### Density and volume per atom of crystals that contain beryllium

The table lists density and volume per atom for 12 crystals that contain beryllium, calculated with PBE in the unnamed code. The mean atomic mass is derived from the composition alone, not from the calculations.

| crystal | density (g/cm³) | volume per atom (Å³) | mean atomic mass (u) |
|---|---|---|---|
| Be2Ir (P6/mmm) | 11.55 | 10.1 | 70 |
| Be3Tl (P6/mmm) | 6.74 | 14.3 | 58 |
| CsBe2Se4 (P6/mmm) | 3.40 | 32.6 | 67 |
| Na2Be (P6/mmm) | 1.43 | 21.3 | 18 |
| Be2S5 (R-3m) | 2.59 | 16.3 | 25 |
| BeS3 (Fm-3m) | 3.10 | 14.1 | 26 |
| Be2Pt (I4_1/amd) | 10.58 | 11.2 | 71 |
| Be2Tl (Immm) | 7.65 | 16.1 | 74 |
| BeRh2 (I4_1/amd) | 9.58 | 12.4 | 72 |
| SrBeCl4 (P4/mmm) | 2.50 | 26.3 | 40 |
| BeBr2 (P4_2/mnm) | 3.21 | 29.1 | 56 |
| BeCd3S2 (I4/mmm) | 4.26 | 26.7 | 68 |

As a rule, the entries with higher mean atomic masses also show higher densities. Be2Tl and Be2Ir go against this: Be2Tl has the higher mean atomic mass (74 u against 70 u), yet its density is lower, 7.65 g/cm³ against 11.55 g/cm³. Density is mean atomic mass divided by volume per atom. For Be2Tl the atoms are heavier than for Be2Ir, but the volume per atom is 16.1 Å³ against 10.1 Å³. The larger volume is why Be2Tl ends up less dense.

PBE tends to overestimate volumes slightly. The densities are therefore usually slightly below the measured ones.